Using VASP at the LDA level, we obtained the volume per atom and density of 9 crystals of space group P6_3/mmc, as listed below. Mean atomic masses were taken from the formulas and are not results of the calculations.

| crystal | volume per atom (Å³) | mean atomic mass (u) | density (g/cm³) |
|---|---|---|---|
| Be | 7.56 | 9.0 | 2.0 |
| Re | 14.38 | 186.2 | 21.5 |
| HfB | 16.38 | 94.7 | 9.6 |
| As | 18.18 | 74.9 | 6.8 |
| Mg2Zn | 18.41 | 38.0 | 3.4 |
| SrCuSi | 21.33 | 59.8 | 4.7 |
| Mg | 21.48 | 24.3 | 1.9 |
| PbTe | 40.27 | 167.4 | 6.9 |
| Rb | 79.80 | 85.5 | 1.8 |

Re shows the highest density in the set, 21.5 g/cm³, and Rb the lowest, 1.8 g/cm³. Across the table, density and mean atomic mass broadly rise together. For Mg2Zn and Rb, the trend does not hold: the density is 3.4 g/cm³ for Mg2Zn and 1.8 g/cm³ for Rb, whereas the mean atomic mass is 38.0 u and 85.5 u, respectively, so the mean atomic mass of Mg2Zn is lower. In the comparison between Rb and Mg2Zn, the heavier atoms of Rb are more than offset by the room they take up: 79.80 Å³ per atom against 18.41 Å³. Density being mean atomic mass divided by volume per atom, Rb is the less dense crystal.